This page lists the outward shift of the neighbours and maximum shift of a host atom of 16 point defects in crystals that contain potassium. I calculated all values with r2SCAN in the unnamed plane-wave code.

| crystal | crystal structure | defect | mean outward shift of neighbours (Å) | max. shift of a host atom (Å) |
|---|---|---|---|---|
| K2WO4 | C2/m | W vacancy, cell of 27 atoms | -0.6 | 1.25 |
| KBi2SbO6 | R3 | Bi vacancy (site 1 of 2), cell of 39 atoms | 0.3 | 0.96 |
| K2AuBr4 | P4/mmm | Au-on-Br antisite, cell of 28 atoms | -0.4 | 0.89 |
| K2Ge2Pb2O7 | P-3 | O vacancy (2-fold site), cell of 25 atoms | -0.5 | 0.46 |
| KLi4NbO5 | P-1 | O vacancy (site 4 of 5), cell of 43 atoms | 0.0 | 0.30 |
| Rb3KH2F2 | I4/mmm | Rb vacancy (next to 4 F and 2 H), cell of 31 atoms | 0.2 | 0.24 |
| K2Ga3 | I4/mmm | Ga vacancy (4-fold site), cell of 29 atoms | -0.1 | 0.21 |
| KFeSe2 | C2/c | K vacancy, cell of 31 atoms | 0.1 | 0.21 |
| KPd2O3 | R-3m | O vacancy, cell of 23 atoms | -0.1 | 0.15 |
| KHg2 | Imma | K vacancy, cell of 23 atoms | 0.0 | 0.13 |
| K2PdC2 | P-3m1 | Pd vacancy, cell of 29 atoms | 0.0 | 0.10 |
| KMgF3 | cubic perovskite | Mg vacancy, cell of 39 atoms | 0.1 | 0.09 |
| KNiF3 | cubic perovskite | F vacancy, cell of 39 atoms | 0.0 | 0.09 |
| K2NbSbO6 | Pmm2 | K vacancy, cell of 39 atoms | 0.0 | 0.05 |
| KMo3Se3 | P6_3/m | K vacancy, cell of 27 atoms | 0.0 | 0.02 |
| K4BrCl3 | R-3m | Br vacancy, +1% biaxial strain in the (0001) plane, cell of 31 atoms | 0.0 | 0.02 |

In this set, maximum shift of a host atom and outward shift of the neighbours do not seem to be related in any clear way. Averaged over the 6 crystals that contain oxygen, the maximum shift of a host atom is 0.53 Å, against 0.20 Å for the rest.